The following 8 crystals of three elements are listed with their densities, as calculated in VASP with LDA. The mean atomic mass is not a calculated result. It follows from the formula.

```
crystal            mean atomic mass (u)  density (g/cm³)
SrPtAs (P6_3/mmc)                   119              8.7
Co5Ni2Pt3 (P2/m)                    100             14.2
Li2AgBi (Heusler)                    83              8.0
CrNiAs (P-62m)                       62              8.6
Hf3Si5C8 (P-4)                       48              6.7
ZrBeSi (P6_3/mmc)                    43              5.1
YCoO3 (R-3c)                         39              6.7
YSc2N3 (C2/m)                        37              5.1
```

As a tendency, density is higher in crystals whose mean atomic mass is higher. Against the tendency: mean atomic mass 119 u for SrPtAs and 100 u for Co5Ni2Pt3, density 8.7 g/cm³ and 14.2 g/cm³. The density of SrPtAs is thus lower despite its higher mean atomic mass. SrPtAs has heavier atoms than Co5Ni2Pt3 yet the lower density. With density equal to mean atomic mass over volume per atom, the explanation is the space each atom of SrPtAs occupies, 22.63 Å³ against 11.68 Å³.